**Crystals that contain titanium compared by Young's modulus, minimum optical phonon frequency and bulk modulus**

We start from 9 crystals that contain titanium. For each of them the table gives the Young's modulus, minimum optical phonon frequency and bulk modulus, calculated at the MACE-MPA-0 level with MACE.

```
crystal      structure  Young's modulus (GPa)  min. optical phonon at Γ (cm⁻¹)  bulk modulus (GPa)
Ti2CrN3          P-3m1                  335.1                              152              243.47
PrTiSO2         P4/mmm                  125.3                             −185              143.06
TiSn3Se2S6          Cm                   52.8                               47               36.68
Ti3NiPd2Ge3       Amm2                  170.4                               87              145.86
TiTa2VC4          P2/m                  508.6                              104              319.71
TiNbN2            P321                  285.1                              145              281.25
HfTiNb2C4         C2/m                  467.9                              140              291.09
BaSrTiRuO6       F-43m                  209.4                               79              169.55
TiOsAs            P31m                  206.4                               62              208.23
```

Compare the bulk modulus with the Young's modulus: where one is higher, the other is usually higher too. Compare TiNbN2 with Ti2CrN3. Although TiNbN2 has the higher bulk modulus of the two (281.25 GPa against 243.47 GPa), its Young's modulus of 285.1 GPa is lower than the 335.1 GPa of Ti2CrN3. No crystal in the table exceeds TiTa2VC4 in Young's modulus (508.6 GPa), and none falls below TiSn3Se2S6 (52.8 GPa). The phonon frequencies listed here include negative numbers. These should be read as imaginary frequencies, which mean that this form of the structure is not stable.